Using Quantum ESPRESSO at the PBE level, I obtained the maximum zone-centre phonon frequency without LO shift and lattice parameter a for 10 crystals of space group P4/mmm that contain niobium, as tabulated below.

| crystal | max. phonon at Γ, no LO shift (cm⁻¹) | a (Å) |
|---|---|---|
| Li2TaNbO6 | 888.4 | 3.9578 |
| Na2TaNbO6 | 858.5 | 3.9778 |
| NbAlPb2O6 | 686.0 | 3.9864 |
| Ba2NbAlO6 | 649.5 | 4.0422 |
| HfNbC2 | 620.9 | 3.2319 |
| Ti3NbN4 | 577.7 | 3.0426 |
| TaNbCN | 545.3 | 3.1411 |
| NbAlCo2 | 335.6 | 2.7950 |
| TaNbRu2 | 199.3 | 3.0647 |
| TaNb | 183.4 | 2.7604 |

Of all entries, Li2TaNbO6 has the highest maximum zone-centre phonon frequency without LO shift (888.4 cm⁻¹) and TaNb the lowest (183.4 cm⁻¹). Crystals with a larger lattice parameter a tend to have a higher maximum zone-centre phonon frequency without LO shift as well. Compare Ba2NbAlO6 and Li2TaNbO6. The lattice parameter a of Ba2NbAlO6 is larger (4.0422 Å against 3.9578 Å), but its maximum zone-centre phonon frequency without LO shift is lower (649.5 cm⁻¹ against 888.4 cm⁻¹), contrary to the tendency.